Calculations with r2SCAN0 in VASP were carried out for 8 crystals of space group P3m1. The table gives the resulting minimum direct gaps. The crystal structures were relaxed beforehand with PBEsol. The mean atomic mass listed in the table is not a calculated result. It follows directly from the chemical formula.

| crystal | mean atomic mass (u) | minimum direct gap (eV) |
|---|---|---|
| HgPb2Te2S | 150 | 2.13 |
| Zn2HgTe2S | 103 | 1.44 |
| MgCdTe2 | 98 | 3.15 |
| Mg2AsI | 63 | 3.51 |
| SiGe | 50 | 2.57 |
| MgCdS2 | 50 | 4.07 |
| MgZn2CdO4 | 41 | 3.02 |
| GaAlN2 | 31 | 5.25 |

- In most cases, a crystal with a larger minimum direct gap has a lower mean atomic mass.
- Comparing MgCdTe2 with SiGe gives a counterexample. The minimum direct gap is larger for MgCdTe2 (3.15 eV against 2.57 eV), while the mean atomic mass is higher (98 u against 50 u).
- The comparison of Mg2AsI with MgZn2CdO4 gives one more exception. Mg2AsI has the larger minimum direct gap (3.51 eV, against 3.02 eV for MgZn2CdO4), while its mean atomic mass of 63 u is nonetheless higher than the 41 u found for MgZn2CdO4.
- Averaged over the 3 crystals that contain tellurium, the minimum direct gap is 2.24 eV. For the others the average is 3.68 eV.